# Point defects in crystals that contain sulfur: gap between filled and empty levels, defect formation energy and outward shift of the neighbours

The table below lists the gap between filled and empty levels, defect formation energy and outward shift of the neighbours of 12 point defects in crystals that contain sulfur, all calculated with PBEsol in GPAW.

<table>
<tr><th>crystal</th><th>crystal structure</th><th>defect</th><th>gap between filled and empty levels (eV)</th><th>defect formation energy (eV)</th><th>mean outward shift of neighbours (Å)</th></tr>
<tr><td>SnSb2Te2S2</td><td>–</td><td>S-on-Te antisite (next to 3 Sb), sheet, cell of 28 atoms</td><td>0.309</td><td>−0.23</td><td>−0.05</td></tr>
<tr><td>Ga4TeSeS2</td><td>–</td><td>S-on-Se antisite, sheet, cell of 32 atoms</td><td>1.499</td><td>−0.15</td><td>−0.04</td></tr>
<tr><td>Cd2TeS</td><td>R3m</td><td>Te-on-S antisite, cell of 28 atoms</td><td>0.151</td><td>0.37</td><td>0.22</td></tr>
<tr><td>GeSb2Te3S</td><td>–</td><td>Sb-on-S antisite, sheet, cell of 28 atoms</td><td>0.000</td><td>1.15</td><td>0.11</td></tr>
<tr><td>HfNbS4</td><td>–</td><td>Nb-on-Hf antisite, sheet, cell of 36 atoms</td><td>0.000</td><td>1.22</td><td>−0.02</td></tr>
<tr><td>Sn3Se2S4</td><td>–</td><td>Se-on-Sn antisite (next to 5 S and 1 Se), sheet, cell of 27 atoms</td><td>1.064</td><td>1.94</td><td>−0.04</td></tr>
<tr><td>LiGaS2</td><td>Pna2_1</td><td>S vacancy (site 2 of 2), cell of 31 atoms</td><td>2.374</td><td>2.68</td><td>0.09</td></tr>
<tr><td>GaS</td><td>–</td><td>S vacancy, sheet, cell of 35 atoms</td><td>1.108</td><td>2.81</td><td>−0.24</td></tr>
<tr><td>Cd2SeS</td><td>P3m1</td><td>Cd vacancy (next to 3 S and 1 Se), cell of 31 atoms</td><td>0.000</td><td>3.70</td><td>−0.11</td></tr>
<tr><td>W2SnSe2S4</td><td>–</td><td>W vacancy (next to 3 S and 3 Se), sheet, cell of 26 atoms</td><td>0.366</td><td>4.60</td><td>0.12</td></tr>
<tr><td>ZnS</td><td>zinc blende</td><td>S-on-Zn antisite, cell of 32 atoms</td><td>1.468</td><td>5.47</td><td>0.12</td></tr>
<tr><td>Mo3Se2S4</td><td>–</td><td>Mo vacancy (next to 3 S and 3 Se), sheet, cell of 26 atoms</td><td>0.033</td><td>6.79</td><td>−0.06</td></tr>
</table>

The outward shift of the neighbours ranges from −0.24 Å for the S vacancy in GaS up to 0.22 Å for the Te-on-S antisite in Cd2TeS. If we sort the crystals by defect formation energy, their outward shift of the neighbours follows no clear pattern.

All defects here are neutral. Their energies are given for atoms exchanged with the pure elements.